Change in volume per atom and distance to the site's neighbours for a set of point defects in crystals that contain germanium

The table lists the change in volume per atom and distance to the site's neighbours of 11 point defects in crystals that contain germanium. All values were calculated with r2SCAN in VASP 6.6.1.

\begin{tabular}{lrrrr}
\hline
crystal & crystal structure & defect & change in volume (\%) & mean distance to neighbours (Å) \\
\hline
SiGe2C3 & Cm & Sb-doped, cell of 36 atoms & 1.9 & 2.2130 \\
ZnCu2GeS4 & Pmn2\_1 & 25\% Ga & 1.1 & 2.3038 \\
Si4GeSnC4 & R3m & 25\% B & 4.7 & 2.0226 \\
TiGeO4 & P-42\_1m & Nb-doped, cell of 24 atoms & 1.9 & 2.0074 \\
Ge & P6\_3/mmc & 3.12\% In & 1.5 & 2.5591 \\
Si3Ge2C & Imm2 & 16.7\% Ga, +1.6\% biaxial strain in the (001) plane & 1.7 & 2.2479 \\
Ni3PtSiGe & P3m1 & 25\% Pd & -0.4 & 2.5492 \\
Ge2SiN4 & P2\_1/m & In-doped, cell of 28 atoms & 3.6 & 2.0375 \\
CdGeO3 & R-3 & 25\% Sb & 10.0 & 2.7447 \\
Si5Ge3 & Pm & As-doped, cell of 32 atoms & 0.1 & 2.4508 \\
Si5Ge2C3 & Cm & P-doped, cell of 30 atoms & -0.3 & 1.8318 \\
\hline
\end{tabular}

The distance to the site's neighbours and the change in volume per atom show no clear relation in this table. At 10.0 %, the change in volume per atom of CdGeO3 with 25% Sb is the largest in the set. The change in volume per atom of Ni3PtSiGe with 25% Pd is the smallest, at -0.4 %.